Calculations with rSCAN in GPAW provided the band gaps of the 8 crystals that contain aluminium in the table. The calculations used crystal structures that had been relaxed with HSE06. The mean atomic mass in the table is determined by the composition alone and is not an output of the calculations.

| crystal | mean atomic mass (u) | band gap (eV) |
|---|---|---|
| ScAlIn2N4 (Cmmm) | 44.70 | 1.57 |
| AlGa2Ag3S6 (P31c) | 56.87 | 1.51 |
| AlGaIn2N4 (Cmmm) | 47.80 | 1.14 |
| YAlIn2N4 (Cmmm) | 50.19 | 0.94 |
| AlAgHg2S4 (I-42m) | 83.03 | 0.92 |
| Al5Ga3P4N4 (P1) | 32.75 | 0.67 |
| Al2PN (Cm) | 24.74 | 0.52 |
| AlAuHg2S4 (I-42m) | 94.17 | 0.37 |

Within this table, the mean atomic mass cannot be inferred from the band gap. The two show no clear trend. Among the listed crystals, the band gap is largest for ScAlIn2N4 (1.57 eV) and smallest for AlAuHg2S4 (0.37 eV). A mean band gap of 1.22 eV is found for the 3 crystals that contain indium, and one of 0.80 eV for the rest.

The calculations give no information on the synthesizability of all of these crystals. Several exist only as computed structures.